### Computed band gap and formation energy across crystals of 5 elements

The table lists the band gap and formation energy of 12 crystals of 5 elements, calculated with PBEsol in VASP.

```
crystal         structure  band gap (eV)  formation energy (eV/atom)
Ga2InB3As2P4           P1            0.0                        0.02
Al5In2Sb4AsP2          Cm            0.5                       -0.19
AlGa3SbPN2             Pm            0.0                       -0.25
Zn3Cd2HgTe3Se3       P31m            0.0                       -0.38
CdGeSn4Se3S3         P2/m            0.0                       -0.40
CoNiPdRuSi8            Cm            0.0                       -0.44
ZnCd3TeSe2S          Amm2            0.0                       -0.48
AlGa3TeSeS2            P1            1.3                       -0.49
CdSiGeSnO7             P1            2.3                       -1.95
Mg4SiGe2SnO12          P1            0.6                       -2.20
Li2Ta3NbAg2O12         R3            2.0                       -2.37
Li4Ti2SiSnO10       P-4m2            3.3                       -2.53
```

The formation energy is mostly lower where the band gap is larger, though not in every case. Al5In2Sb4AsP2 and CoNiPdRuSi8 run against this tendency: Al5In2Sb4AsP2 has the larger band gap (0.5 eV against 0.0 eV), yet its formation energy is higher (-0.19 eV/atom against -0.44 eV/atom).

Averaged over the 4 crystals that contain oxygen, the formation energy is -2.26 eV/atom, against -0.33 eV/atom for the rest. At 0.02 eV/atom, the formation energy of Ga2InB3As2P4 is the highest in the set. That of Li4Ti2SiSnO10, -2.53 eV/atom, is the lowest.